# Calculated maximum shift of a host atom, defect formation energy and maximum gap near the Fermi level for hydrogen interstitials

The following table covers 11 hydrogen interstitials. It shows their calculated maximum shift of a host atom, defect formation energy and maximum gap near the Fermi level, obtained with PBE+D3(BJ) in VASP.

| crystal | crystal structure | defect | max. shift of a host atom (Å) | defect formation energy (eV) | max. gap near the Fermi level (eV) |
|---|---|---|---|---|---|
| Mg3H4Se5 | P-3m1 | H interstitial, cell of 37 atoms | 2.721 | 1.11 | 2.56 |
| SbOF | Pnma | H interstitial, cell of 25 atoms | 1.329 | 1.35 | 1.99 |
| ZrNCl | R-3m | H interstitial, cell of 25 atoms | 0.135 | 1.35 | 1.96 |
| ZnSiN2 | R3m | H interstitial, cell of 29 atoms | 0.240 | 1.43 | 0.87 |
| WSe2 | P6_3/mmc | H interstitial, cell of 25 atoms | 0.090 | 1.08 | 0.57 |
| HfSeS | P3m1 | H interstitial, cell of 28 atoms | 0.123 | 0.80 | 0.53 |
| W2Se3S | P3m1 | H interstitial, cell of 25 atoms | 0.085 | 1.04 | 0.50 |
| WMoTe4 | P-6m2 | H interstitial, cell of 25 atoms | 0.061 | 0.52 | 0.44 |
| Mo2Se3S | P3m1 | H interstitial, cell of 25 atoms | 0.056 | 0.95 | 0.43 |
| HfSe2 | CdI2 type | H interstitial, cell of 28 atoms | 0.184 | 1.04 | 0.22 |
| HfSnSe4 | P-3m1 | H interstitial, cell of 25 atoms | 0.360 | 0.62 | 0.20 |

On the whole, a higher defect formation energy goes with a larger maximum gap near the Fermi level in this table. A few crystals may not follow this. The tendency does not hold everywhere. Take the H interstitial in ZnSiN2 and the H interstitial in Mg3H4Se5. The defect formation energy of the H interstitial in ZnSiN2 is 1.43 eV and that of the H interstitial in Mg3H4Se5 is 1.11 eV, so the H interstitial in ZnSiN2 has the higher defect formation energy. Even so, the maximum gap near the Fermi level of the H interstitial in ZnSiN2 is smaller than that of the H interstitial in Mg3H4Se5, 0.87 eV compared with 2.56 eV. Of the crystals in the table, 3 contain hafnium. These have a mean maximum gap near the Fermi level of 0.32 eV. The other crystals have a mean of 1.17 eV. The defects have no charge. When atoms are added or removed, they are exchanged with the pure elements, and the energies are given on that basis.